Table of effective hole mass and density for crystals of space group Cm

The following effective hole mass and density of 10 crystals of space group Cm were calculated with GPAW 26.7.0 at the PBE level.

```
crystal    hole mass (mₑ)  density (g/cm³)
ZrTi3O8               3.4              3.9
AlGaB4As6             0.2              4.8
Al4As3F3              0.3              3.5
KScHg2F8              3.1              4.0
TaNbAl2O8             2.9              5.2
K6BiSbS8              1.6              2.8
AlGa7As8              0.1              4.8
Pb6Se5S               0.3              6.4
Al2InAsP2             0.2              3.6
Si3Ge                 0.3              2.8
```

Among these crystals, the largest effective hole mass belongs to ZrTi3O8 and the smallest effective hole mass to AlGa7As8. Knowing the density of a crystal here says little about its effective hole mass. Averaged over the 4 crystals that contain arsenic, the effective hole mass is 0.2 mₑ, compared with 1.9 mₑ for the rest.